## Films with (11-20) faces: calculated minimum direct gap and mean nearest-neighbour distance

Below are 11 films with (11-20) faces with their minimum direct gap and mean nearest-neighbour distance, as calculated using SIESTA with AM05.

```
crystal             crystal structure                   film  minimum direct gap (eV)  mean nearest-neighbour distance (Å)
MgZnSe2(11-20)                   P3m1                  8.2 Å                    2.557                                2.472
LiTaO3(11-20)                     R-3                  5.3 Å                    4.069                                1.903
Ca2SbBr(11-20)                  P-6m2                  5.3 Å                    1.806                                3.004
AlP(11-20)                   wurtzite                  3.9 Å                    2.349                                2.317
Cd2SeS(11-20)                    P3m1                  6.3 Å                    2.084                                2.529
TiHgN2(11-20)                    P3m1                  6.9 Å                    1.641                                1.920
ZnTe(11-20)                  wurtzite                 12.8 Å                    2.003                                2.626
ZnHgS2(11-20)                     R3m                  5.9 Å                    1.885                                2.354
GaIn2Sb3(11-20)                  P3m1                  4.5 Å                    1.424                                2.723
AlN(11-20)                   wurtzite                  9.4 Å                    3.142                                1.852
Cd3Hg3Te2S4(11-20)                  –  7 Å, S at the surface                    0.753                                2.637
```

By and large, minimum direct gap decreases as mean nearest-neighbour distance increases across these crystals. Compare Cd2SeS(11-20) with TiHgN2(11-20). The mean nearest-neighbour distance of Cd2SeS(11-20) is larger (2.529 Å against 1.920 Å), yet its minimum direct gap (2.084 eV) is larger than that of TiHgN2(11-20) (1.641 eV). LiTaO3(11-20) and TiHgN2(11-20) have nearly the same mean nearest-neighbour distance (1.903 Å and 1.920 Å) but clearly different minimum direct gaps (4.069 eV and 1.641 eV).